# The net spin moments per atom of selected crystals that contain hafnium, as calculated

What follows is a table of net spin moments per atom for 11 crystals that contain hafnium, computed with VASP at the r2SCAN level. The geometries come from an earlier relaxation with PBEsol and were kept as they were for the present calculations. The column with the mean atomic mass is taken from the formula of each crystal rather than from the calculations.

| crystal | structure | mean atomic mass (u) | net moment per atom (μB) |
|---|---|---|---|
| ZrHfCrN3 | P3m1 | 60.62 | 0.00 |
| Hf3VO8 | C2/m | 59.53 | 0.08 |
| HfVS4 | Pc | 59.61 | 0.17 |
| HfVO4 | P2_1/c | 48.90 | 0.17 |
| HfVO4 | P-42_1m | 48.90 | 0.17 |
| HfVO4 | Cmmm | 48.90 | 0.17 |
| HfNb2VO8 | Cmmm | 45.27 | 0.25 |
| HfNb2VO8 | P2/m | 45.27 | 0.25 |
| HfMn3Fe3Si4Ge2 | P1 | 59.11 | 0.87 |
| HfCr2N3 | I4/mmm | 54.08 | 0.95 |
| HfMn6Ga6 | P6/mmm | 71.27 | 1.08 |

In this table, the net spin moment per atom and the mean atomic mass show no clear relation to each other. The net spin moment per atom ranges from 0.00 μB for ZrHfCrN3 up to 1.08 μB for HfMn6Ga6. Splitting the table into the 7 crystals that contain vanadium and all others gives mean net spin moments per atom of 0.18 μB and 0.72 μB, respectively.